Surface energy and band gap of films that contain tellurium, computed values

For 8 films that contain tellurium, the surface energy and band gap given here were obtained from PBE calculations carried out with GPAW.

| crystal | crystal structure | film | surface energy (J/m²) | band gap (eV) |
|---|---|---|---|---|
| GaAuTe2(11-20) | R3m | 9.1 Å | 0.090 | 0.74 |
| InTe(101) | I4/mcm | 5.5 Å | 0.096 | 0.37 |
| Na4MgTe2Cl2(100) | I4/mmm | 11.8 Å | 0.120 | 1.43 |
| MnTe2(001) | Fd-3m | 10.9 Å | 0.316 | 0.00 |
| PdTeSe(11-20) | P3m1 | 3.9 Å | 0.350 | 0.42 |
| PtTeS(11-20) | P3m1 | 3.8 Å | 0.363 | 0.64 |
| Te5Se(100) | C2 | 17.5 Å | 0.396 | 0.35 |
| BaTe(110) | rock salt | 22.6 Å | 0.503 | 1.31 |

At one end of the range stands BaTe(110), whose surface energy of 0.503 J/m² is the highest in the table, and at the other end GaAuTe2(11-20), with 0.090 J/m². Within this set, knowing the surface energy of a crystal says little about its band gap.